For 10 cobalt vacancies, the table gives the outward shift of the neighbours and maximum shift of a host atom as calculated with PET-OMat-S in UPET.

\begin{tabular}{lrrrr}
\hline
crystal & crystal structure & defect & mean outward shift of neighbours (Å) & max. shift of a host atom (Å) \\
\hline
HfCo2 & cubic Laves & Co vacancy, cell of 23 atoms & -0.017 & 0.02 \\
Co3NiSi8 & Pm-3m & Co vacancy, cell of 23 atoms & -0.041 & 0.04 \\
CoRh & WC type & Co vacancy, +2\% biaxial strain in the (0001) plane, cell of 35 atoms & 0.006 & 0.06 \\
Al3FeCo4 & Im-3m & Co vacancy, cell of 31 atoms & -0.060 & 0.06 \\
TiCoNi2Si2 & Pmc2\_1 & Co vacancy, cell of 23 atoms & 0.001 & 0.07 \\
CoGe & P2\_13 & Co vacancy, cell of 31 atoms & -0.036 & 0.10 \\
CoPd & R-3m & Co vacancy, cell of 31 atoms & 0.029 & 0.12 \\
Co2SiO4 & spinel & Co vacancy, cell of 27 atoms & 0.083 & 0.15 \\
CoCl2 & – & Co vacancy, sheet, cell of 35 atoms & 0.136 & 0.16 \\
MgCo2O4 & spinel & Co vacancy, cell of 27 atoms & 0.206 & 0.31 \\
\hline
\end{tabular}

A larger maximum shift of a host atom mostly goes with a larger outward shift of the neighbours in this table. Compare the Co vacancy in Al3FeCo4 with the Co vacancy in HfCo2. The maximum shift of a host atom of the Co vacancy in Al3FeCo4 is larger (0.06 Å against 0.02 Å), while its outward shift of the neighbours is smaller (−0.060 Å against −0.017 Å). Looking at the maximum shift of a host atom column, the largest value belongs to the Co vacancy in MgCo2O4 (0.31 Å) and the smallest to the Co vacancy in HfCo2 (0.02 Å).